# Table of formation energy, mean nearest-neighbour distance and lattice parameter b for crystals of space group Pmmm

The table lists the formation energy, mean nearest-neighbour distance and lattice parameter b of 8 crystals of space group Pmmm. All values were calculated with PBE+D4 in CP2K.

```
crystal     formation energy (eV/atom)  mean nearest-neighbour distance (Å)   b (Å)
CaCuSO                          -1.235                               2.2512  4.0588
CaCuSeO                         -1.032                               2.2946  4.0177
CaCuTeO                         -0.679                               2.3827  4.3631
Rb3K3Ag2O2                      -0.484                               2.9436  5.5210
CaLiAlAs2                       -0.196                               2.6477  5.0040
CaAlCuAs2                       -0.062                               2.6232  4.8055
CaAlAgAs2                       -0.047                               2.6944  4.7755
NaCaAlAs2                       -0.044                               2.7504  4.9880
```

As a rule, the mean nearest-neighbour distance is larger in the crystals whose lattice parameter b is larger. The rule is not strict. Not every pair follows the trend. Take CaCuSO and CaCuSeO, with a lattice parameter b of 4.0588 Å and 4.0177 Å. The mean nearest-neighbour distance values are 2.2512 Å and 2.2946 Å. So the mean nearest-neighbour distance of CaCuSO is smaller, against the trend. Going down the group in CaCuSO 2.2512 Å, CaCuSeO 2.2946 Å, CaCuTeO 2.3827 Å, the mean nearest-neighbour distance rises step by step. The mean nearest-neighbour distance ranges from 2.2512 Å for CaCuSO to 2.9436 Å for Rb3K3Ag2O2.